For 20 films with (11-20) faces, the band gap and ionisation energy were calculated with PBEsol, using VASP. The results are given in the following table. Before these calculations, the structures were relaxed with r2SCAN, which is not the method used here.

| crystal | crystal structure | film | band gap (eV) | ionisation energy (eV) |
|---|---|---|---|---|
| LiTaO3(11-20) | R3c | 10.4 Å | 3.51 | 6.8 |
| CsGeCl3(11-20) | R3m | 7.7 Å | 3.11 | 5.8 |
| MgO(11-20) | wurtzite | 6.6 Å | 3.08 | 5.6 |
| PbSbAsO6(11-20) | P312 | 7.8 Å | 2.60 | 7.2 |
| Si2GeSn(11-20) | P3m1 | 4.1 Å, H-capped | 2.41 | 5.5 |
| MgCdSe2(11-20) | R3m | 6.5 Å | 1.98 | 5.9 |
| AlBPN(11-20) | P3m1 | 6.3 Å | 1.84 | 5.3 |
| CdSiSbN(11-20) | P3m1 | 3.9 Å | 1.64 | 5.0 |
| InGaZnO4(11-20) | R3m | 8.2 Å | 1.37 | 6.0 |
| ScInN2(11-20) | P3m1 | 8.9 Å | 1.20 | 4.6 |
| AlGa2In2Sb5(11-20) | R3m | 4.5 Å | 1.11 | 4.9 |
| Cd3Hg2Se2S3(11-20) | R3m | 8.6 Å | 1.10 | 5.7 |
| Si5Sn(11-20) | P3m1 | 8.0 Å, H-capped | 1.09 | 4.7 |
| BaCd2P2(11-20) | P-3m1 | 4.5 Å | 1.08 | 4.0 |
| MgS2(11-20) | R-3m | 21.9 Å | 0.98 | 5.1 |
| Rb2PtC2(11-20) | P-3m1 | 11.0 Å | 0.81 | 2.1 |
| Ga2SbAs(11-20) | P3m1 | 10.6 Å | 0.78 | 4.8 |
| Ge2SnTe2Se(11-20) | P3m1 | 6.3 Å | 0.68 | 5.0 |
| SrGaSiH(11-20) | P3m1 | 8.4 Å | 0.50 | 3.9 |
| B2PN(11-20) | R3m | 7.2 Å | 0.17 | 5.1 |

A higher ionisation energy mostly goes together with a larger band gap in this table. An exception is found in B2PN(11-20) and ScInN2(11-20): the ionisation energy of B2PN(11-20) is higher (5.1 eV against 4.6 eV), but its band gap of 0.17 eV is smaller than the 1.20 eV of ScInN2(11-20). A further exception concerns InGaZnO4(11-20) and MgO(11-20). InGaZnO4(11-20) has the higher ionisation energy of the two (6.0 eV against 5.6 eV), yet its band gap is smaller than that of MgO(11-20) (1.37 eV against 3.08 eV). Although MgO(11-20) and Cd3Hg2Se2S3(11-20) are close in ionisation energy, at 5.6 eV and 5.7 eV, their band gap is 3.08 eV and 1.10 eV respectively.